### Computed minimum direct gap and formation energy of crystals of 5 elements

Here we turn to 10 crystals of 5 elements. Their minimum direct gap and formation energy, as listed in the table, come from calculations with PBE performed in VASP.

```json
[
  {"crystal": "BaSrScNbO6", "structure": "P4/nmm", "minimum direct gap (eV)": 0.708, "formation energy (eV/atom)": -3.07},
  {"crystal": "SrZrHfPbO6", "structure": "Pm", "minimum direct gap (eV)": 3.354, "formation energy (eV/atom)": -2.94},
  {"crystal": "KScTaAlO6", "structure": "P4mm", "minimum direct gap (eV)": 2.487, "formation energy (eV/atom)": -2.76},
  {"crystal": "BaCaTiSnO6", "structure": "I-4", "minimum direct gap (eV)": 2.694, "formation energy (eV/atom)": -2.62},
  {"crystal": "Na2Sr6BiSbO12", "structure": "R-3", "minimum direct gap (eV)": 2.170, "formation energy (eV/atom)": -2.25},
  {"crystal": "ScAl2InCd2O8", "structure": "Pm", "minimum direct gap (eV)": 1.643, "formation energy (eV/atom)": -2.21},
  {"crystal": "Sr2Bi2BrClO4", "structure": "Amm2", "minimum direct gap (eV)": 3.386, "formation energy (eV/atom)": -2.01},
  {"crystal": "CsKLaAgCl6", "structure": "F-43m", "minimum direct gap (eV)": 3.623, "formation energy (eV/atom)": -1.86},
  {"crystal": "CsCuH4SO5", "structure": "Cm", "minimum direct gap (eV)": 2.589, "formation energy (eV/atom)": -1.11},
  {"crystal": "Al3Ga3Sb3As2P", "structure": "P31m", "minimum direct gap (eV)": 0.169, "formation energy (eV/atom)": -0.27}
]
```

Within this set, Al3Ga3Sb3As2P shows the highest formation energy and BaSrScNbO6 the lowest. No clear relation between minimum direct gap and formation energy emerges from this table. The 3 crystals that contain scandium have a mean formation energy of −2.68 eV/atom, compared with −1.87 eV/atom for the rest.